Crystals that contain lithium: band gaps

The table lists the band gaps of 6 crystals that contain lithium, calculated with RPBE in ABINIT 10.8.3. The geometries come from a prior relaxation with PBEsol. Mean atomic mass comes from the formula alone, not from the calculations. Band gaps from RPBE are usually smaller than measured ones.

```
crystal    structure  mean atomic mass (u)  band gap (eV)
LiNbO3           R3c                    30           3.56
Li2TaNbO6         R3                    38           3.62
LiTaO3           R3c                    47           3.91
Li2YBiS4        C2/m                    55           2.12
Li2ScTa         Pmm2                    60           0.00
Li2HfTa         Pmm2                    93           0.00
```

The 3 crystals that contain oxygen have a mean band gap of 3.70 eV, the others one of 0.71 eV. As a rule, a higher mean atomic mass goes with a smaller band gap, though not in every case. An exception: LiTaO3, with mean atomic mass 47 u, has a band gap of 3.91 eV, while LiNbO3, with mean atomic mass 30 u, has 3.56 eV. So LiTaO3 has the higher mean atomic mass, but its band gap is larger.